## Yttrium vacancies and their defect formation energy and outward shift of the neighbours

Below, 12 yttrium vacancies are listed together with their defect formation energy and outward shift of the neighbours. All values were obtained from calculations with MACE-MPA-0 in MACE.

\begin{tabular}{lrrrr}
\hline
crystal & crystal structure & defect & defect formation energy (eV) & mean outward shift of neighbours (Å) \\
\hline
YAl2 & cubic Laves & Y vacancy, cell of 47 atoms & 2.43 & -0.01 \\
Y2Sc3InN6 & Pm & Y vacancy (site 1 of 2), cell of 35 atoms & 7.17 & 0.20 \\
Y2AlSi2 & Immm & Y vacancy, +1.5\% biaxial strain in the (001) plane, cell of 34 atoms & 3.15 & -0.01 \\
Y2TaNbO8 & C2 & Y vacancy (site 1 of 2), cell of 23 atoms & 12.69 & 0.24 \\
YTaW4 & F-43m & Y vacancy, cell of 23 atoms & 4.15 & -0.05 \\
YScO3 & C2/m & Y vacancy, cell of 29 atoms & 11.83 & 0.15 \\
Y2ScAlN4 & P2/m & Y vacancy (site 1 of 2), cell of 31 atoms & 5.82 & 0.15 \\
YTiGe & P4/nmm & Y vacancy, cell of 23 atoms & 2.79 & 0.01 \\
YHfFe4 & F-43m & Y vacancy, cell of 23 atoms & 1.89 & -0.09 \\
YSc2InN4 & R3m & Y vacancy, cell of 31 atoms & 5.82 & 0.11 \\
LaY3O6 & P3m1 & Y vacancy (site 2 of 3), cell of 29 atoms & 11.72 & 0.32 \\
Y2MgGe2 & P4/mbm & Y vacancy, cell of 29 atoms & 2.83 & -0.02 \\
\hline
\end{tabular}

A larger outward shift of the neighbours is in general accompanied by a higher defect formation energy. An exception is formed by the Y vacancy in YTiGe and the Y vacancy in YTaW4: the Y vacancy in YTiGe has the larger outward shift of the neighbours (0.01 Å against -0.05 Å), yet its defect formation energy is lower (2.79 eV against 4.15 eV). Averaged over the 3 crystals that contain oxygen, the outward shift of the neighbours is 0.24 Å, compared with 0.03 Å for the rest of the table.

All defects are taken as neutral. Their energies are given for atoms exchanged with the pure elements.